Calculated mean nearest-neighbour distance, density and formation energy of crystals that contain barium

We calculated the mean nearest-neighbour distance, density and formation energy of 16 crystals that contain barium. The method was SevenNet-0, and the program was SevenNet 0.13.0. The results are in the table.

| crystal | mean nearest-neighbour distance (Å) | density (g/cm³) | formation energy (eV/atom) |
|---|---|---|---|
| BaSrPb2O6 (Cmmm) | 2.3003 | 7.63 | -1.7274 |
| Ba2SnPbO6 (P4/mmm) | 2.2858 | 7.41 | -1.9731 |
| Ba2ZrTaO6 (P4/mmm) | 2.2487 | 7.21 | -3.0841 |
| Ba2Nb3PbO9 (P4/mmm) | 2.2304 | 7.07 | -2.5274 |
| Ba2HfTiO6 (P4mm) | 2.1613 | 7.00 | -3.2763 |
| BaSnO3 (R-3c) | 2.2666 | 6.88 | -2.2278 |
| Ba2TiPbO6 (Amm2) | 2.1497 | 6.79 | -2.4290 |
| BaSn5 (P6/mmm) | 3.1986 | 6.51 | -0.3334 |
| Ba2YNbO6 (Fm-3m) | 2.2504 | 5.84 | -3.0858 |
| BaSrZr2Te6 (P-6m2) | 3.0971 | 5.77 | -1.1788 |
| Ba2SrTi3O9 (P-3m1) | 2.1650 | 5.60 | -3.1412 |
| BaSrZrTiO6 (I-4) | 2.1623 | 5.54 | -3.1985 |
| BaSrZrTiO6 (P4mm) | 2.1734 | 5.47 | -3.1841 |
| BaCaTi2O6 (Pmm2) | 2.0286 | 4.80 | -3.1241 |
| BaSrO4 (C2/m) | 1.8710 | 4.00 | -1.8601 |
| Ba2MgS3 (P-6) | 2.6212 | 2.81 | -1.6319 |

A larger mean nearest-neighbour distance generally went with a higher formation energy. This was a tendency, not a strict rule. An exception appeared with Ba2YNbO6. Its mean nearest-neighbour distance of 2.2504 Å exceeded the 1.8710 Å of BaSrO4. Its formation energy of -3.0858 eV/atom was nonetheless lower than that of BaSrO4, which was -1.8601 eV/atom. The 13 crystals that contain oxygen had a mean formation energy of -2.6799 eV/atom. The others averaged -1.0480 eV/atom. The highest formation energy belonged to BaSn5. It came to -0.3334 eV/atom. The lowest belonged to Ba2HfTiO6, at -3.2763 eV/atom.